The following table gives calculated values of elastic constant C13, shear modulus, Fermi velocity and volume per atom for 17 crystals of space group P4/mmm. All calculations used PBE and were run in GPAW 26.7.0.

```
crystal	C13 (GPa)	shear modulus (GPa)	mean Fermi velocity (×10⁵ m/s)	volume per atom (Å³)
NbVC2	119	205.07	5.0	10.271
CuGePF	48	44.16	10.8	15.251
VMoC2	148	194.28	5.4	9.783
AlFeCo2	140	103.79	5.3	11.710
Ga2CoRu	147	86.77	3.5	13.035
ScBN2	129	122.93	4.5	9.350
CuPbPF	31	26.87	9.5	19.561
TiVC2	120	200.68	4.2	9.589
NbCoRu2	210	121.75	3.7	13.860
TiAl	86	69.22	3.6	16.230
TaW2Mo	170	118.80	7.6	16.474
TaMoC2	153	188.98	6.8	10.829
ZrHfSi2	38	46.02	3.9	19.441
TaCo2Ag	176	97.61	3.9	13.691
FeSi2	99	121.34	2.3	12.635
TaNbB2	86	161.96	5.4	12.195
HfAl	81	62.38	5.1	18.927
```

In general, the larger the volume per atom, the lower the shear modulus, although the trend is not strict. Compare NbVC2 and ScBN2: the volume per atom is 10.271 Å³ for NbVC2 and 9.350 Å³ for ScBN2, so NbVC2 has the larger volume per atom. Its shear modulus, however, is higher: 205.07 GPa against 122.93 GPa. The highest shear modulus in the table belongs to NbVC2, with 205.07 GPa. The lowest belongs to CuPbPF, with 26.87 GPa. Averaged over the 4 crystals that contain carbon, the shear modulus is 197.25 GPa, compared with 91.05 GPa for the remaining crystals.

PBE usually gives volumes slightly larger than measured, and therefore densities slightly too low.